Computed effective hole mass and band gap of crystals of space group P-4m2

Calculations with r2SCAN in GPAW supplied the effective hole mass and band gap shown here for 9 crystals of space group P-4m2. Prior to these calculations, PBEsol was used to relax the structures.

```
crystal,hole mass (mₑ),band gap (eV)
GaAlP2,0.296,1.901
ScInN2,1.094,1.650
ScAlGa2N4,0.897,2.817
ZnBeS2,0.457,3.482
NaLiHgTe2,0.301,0.811
Si5Sn3,0.145,0.325
GaBP2,0.243,0.630
In2AsP,0.101,0.577
ZrSnC2,0.542,0.721
```

Sorting by effective hole mass shows a tendency: the larger the effective hole mass, the larger the band gap, with some departures. Consider ScInN2 and ZnBeS2. Although the effective hole mass of ScInN2 is larger (1.094 mₑ against 0.457 mₑ), its band gap is smaller: 1.650 eV against 3.482 eV. Crystals that contain phosphorus, 3 in all, reach a mean effective hole mass of 0.213 mₑ. The remaining ones come to 0.573 mₑ. At 1.094 mₑ, the effective hole mass of ScInN2 is the largest listed. In2AsP sits at the other end with 0.101 mₑ.